For 6 crystals that contain zirconium, we calculated the effective hole mass and band gap with rSCAN as implemented in VASP 6.6.1. All structures were first relaxed with PBEsol, a method other than the one used here. The column for mean atomic mass is derived from the formula, not from the calculations.

\begin{tabular}{lrrrr}
\hline
crystal & structure & hole mass (mₑ) & band gap (eV) & mean atomic mass (u) \\
\hline
Zr2HfSnO8 & P-1 & 1.8 & 3.22 & 50.64 \\
ZrHfSn2O8 & P-1 & 1.7 & 3.27 & 52.93 \\
Zr3TiO8 & Pmm2 & 1.6 & 2.98 & 37.46 \\
Ba2ZrSnO6 & P4/mmm & 1.3 & 2.88 & 58.06 \\
ZrHfSnPb3O9 & Pm & 0.8 & 3.21 & 76.93 \\
ZrTiSn2O6 & P4mm & 0.5 & 1.81 & 47.25 \\
\hline
\end{tabular}

Of all crystals listed, ZrHfSn2O8 has the largest band gap (3.27 eV), while ZrTiSn2O6 has the smallest band gap (1.81 eV). On the whole, the band gap and the effective hole mass rise together, with a larger band gap mostly matching a larger effective hole mass. A departure from this pattern appears for ZrHfSn2O8 and Zr2HfSnO8. The band gap is larger for ZrHfSn2O8 (3.27 eV) than for Zr2HfSnO8 (3.22 eV), yet the effective hole mass is smaller for ZrHfSn2O8 (1.7 mₑ) than for Zr2HfSnO8 (1.8 mₑ). A similar band gap does not guarantee a similar effective hole mass. Zr2HfSnO8 and ZrHfSnPb3O9 have a band gap of 3.22 eV and 3.21 eV but an effective hole mass of 1.8 mₑ and 0.8 mₑ. For the 3 crystals that contain hafnium, the mean band gap is 3.23 eV. The remaining crystals average 2.56 eV.